## Computed density and volume per atom for crystals of three elements

Calculated density and volume per atom for 11 crystals of three elements follow. Method: PET-OMat-S, program: UPET 0.3.1. Mean atomic mass follows directly from composition and needs no calculation.

| crystal | density (g/cm³) | mean atomic mass (u) | volume per atom (Å³) |
|---|---|---|---|
| La2BiSb (P4/mmm) | 7.01 | 152.1 | 36.049 |
| Pb2SeS (P2/m) | 7.65 | 131.4 | 28.531 |
| CaZnTe2 (R-3m) | 5.26 | 90.2 | 28.477 |
| Nb4VSe8 (P6_3/mmc) | 6.45 | 81.1 | 20.876 |
| NbAlNi2 (Heusler) | 7.33 | 59.3 | 13.434 |
| Al2GaAs3 (Cm) | 4.08 | 58.1 | 23.634 |
| Mg6SnSb (Amm2) | 3.40 | 48.3 | 23.594 |
| Ge3SnC4 (Pm) | 5.84 | 48.1 | 13.662 |
| Si7Sn3C2 (Cm) | 4.27 | 48.1 | 18.697 |
| ReMoO6 (P6/mmm) | 5.20 | 47.3 | 15.098 |
| MgSiN2 (R-3m) | 3.88 | 20.1 | 8.595 |

- At the top of the volume per atom range is La2BiSb with 36.049 Å³. At the bottom is MgSiN2 with 8.595 Å³.
- Crystals with a larger volume per atom mostly have a higher mean atomic mass as well.
- Compare Si7Sn3C2 and NbAlNi2: volume per atom is 18.697 Å³ and 13.434 Å³, mean atomic mass is 48.1 u and 59.3 u. So Si7Sn3C2 has the larger volume per atom but the lower mean atomic mass.
- Likewise, Al2GaAs3 does not follow the tendency when set against Nb4VSe8. Its volume per atom is larger (23.634 Å³ compared with 20.876 Å³), and still its mean atomic mass is lower (58.1 u compared with 81.1 u).